Calculations with SIESTA 5.4.2 at the WC level supply the density of states near the Fermi level and work function of the 11 films that contain niobium assembled in the table. The structures had been optimised beforehand with PBE, a different method from that of the present calculations.

```
crystal         crystal structure    film  DOS within 0.2 eV of the Fermi level (states/eV per atom)  work function (eV)
NbVN2(11-20)                 P3m1   4.7 Å                                                       0.49               3.468
NbNiSi(110)          half-Heusler   4.0 Å                                                       1.17               4.203
ZrNbSiB(11-20)                R3m   5.1 Å                                                       0.67               3.725
Nb2AsP(100)                  Imm2  10.2 Å                                                       0.61               4.320
TaNbWC3(010)                 Imm2   6.7 Å                                                       0.50               3.694
NbMo2(100)                   Fmmm   4.8 Å                                                       1.31               3.226
NbGa3(100)                 I4/mmm   7.7 Å                                                       0.56               4.311
HfNbO4(001)                I4_1/a   5.2 Å                                                       0.82               3.688
Ta2Nb3N5(010)                Amm2   7.4 Å                                                       0.55               4.204
TiNbO4(010)                  Cmmm  13.6 Å                                                       0.58               4.492
TaNbN2(100)                  Imm2   5.9 Å                                                       0.56               3.856
```

Of the crystals in the table, NbMo2(100) has the highest density of states near the Fermi level, at 1.31 states/eV per atom, while NbVN2(11-20) has the lowest, at 0.49 states/eV per atom. Knowing the work function of a crystal in this set says little about its density of states near the Fermi level, since the two vary without any evident pattern.